Work function and density of states near the Fermi level of films that contain carbon

This table covers 13 films that contain carbon. For each, the work function and density of states near the Fermi level were computed with PBEsol. VASP 6.6.1 was used.

| crystal | crystal structure | film | work function (eV) | DOS within 0.2 eV of the Fermi level (states/eV per atom) |
|---|---|---|---|---|
| NbSiC2(11-20) | R3m | 8.0 Å | 4.030 | 0.288 |
| HfC(110) | rock salt | 13.0 Å | 3.657 | 0.315 |
| Zr2TaC3(001) | I4/mmm | 6.9 Å | 3.345 | 0.290 |
| Si7C(100) | C2/m | 11.2 Å | 4.463 | 0.334 |
| TaNb3V2C6(100) | C2/m | 4.6 Å | 4.274 | 0.675 |
| Ta2WCN2(10-10) | – | 9 Å, C at the surface | 4.714 | 0.477 |
| Nb2C(100) | – | 11 Å, Nb at the surface | 3.372 | 0.725 |
| TiNbCN(11-20) | P3m1 | 7.4 Å | 3.719 | 0.612 |
| HfTiCN(110) | P4/mmm | 4.5 Å | 2.823 | 0.328 |
| MoC(110) | zinc blende | 14.8 Å | 4.985 | 0.597 |
| Hf2TaC3(001) | I4/mmm | 20.4 Å | 3.530 | 0.204 |
| Nb4V2C3N3(100) | C2/m | 9.1 Å | 3.861 | 0.448 |
| Zr4CN(100) | Cmmm | 7.6 Å | 3.501 | 0.763 |

At the top of the range in work function stands MoC(110), with 4.985 eV. At the bottom stands HfTiCN(110), with 2.823 eV. For these crystals, the density of states near the Fermi level cannot be told from the work function. No clear relation is found. If only the 3 crystals that contain hafnium are taken, the mean work function is 3.337 eV. For the others, the mean is 4.026 eV.